# Sheets that contain oxygen: mean nearest-neighbour distance and band gap

The following table gives calculated mean nearest-neighbour distance and band gap for 6 sheets that contain oxygen. The calculations used vdW-DF-C09 and were carried out with SIESTA.

```
crystal                         form  mean nearest-neighbour distance (Å)  band gap (eV)
PtO2     parallel, O over a deeper O                                 2.04          1.463
MgPb3O4                 single layer                                 2.14          2.831
VClO                    single layer                                 2.09          0.000
SnO                         3 layers                                 2.26          0.458
PbO                         4 layers                                 2.35          1.339
CrClO                   single layer                                 2.08          0.608
```

Values of the mean nearest-neighbour distance lie between 2.04 Å, for PtO2, and 2.35 Å, for PbO. Within the present data, the band gap gives little indication of the mean nearest-neighbour distance.